### Table of band gaps for crystals that contain tin

This table gives calculated band gaps for 8 crystals that contain tin. The method is PBEsol, and the calculations were done in Quantum ESPRESSO. The structures come from an earlier relaxation with PBE. No calculation lies behind the mean atomic mass. It follows directly from the formula.

| crystal | band gap (eV) | mean atomic mass (u) |
|---|---|---|
| InSn (P4/mmm) | 0.0 | 116.76 |
| GeSn (R-3m) | 0.0 | 95.67 |
| TiGeSn2Se8 (P-4) | 0.9 | 82.47 |
| SiSn (zinc blende) | 0.3 | 73.40 |
| TiSnPb2O6 (Pmm2) | 1.9 | 67.70 |
| TiSnPb2O6 (R3m) | 2.5 | 67.70 |
| TiSn3S8 (R-3m) | 0.5 | 55.04 |
| SnSiO4 (F-43m) | 2.8 | 35.13 |

Of the crystals listed, 3 contain oxygen. Their mean band gap is 2.4 eV, while the remaining crystals average 0.3 eV. Where the mean atomic mass is higher, the band gap is mostly smaller. TiSnPb2O6 (Pmm2) and TiSn3S8 go against this. Although TiSnPb2O6 (Pmm2) has the higher mean atomic mass of the two (67.70 u and 55.04 u), its band gap of 1.9 eV is larger than the 0.5 eV of TiSn3S8.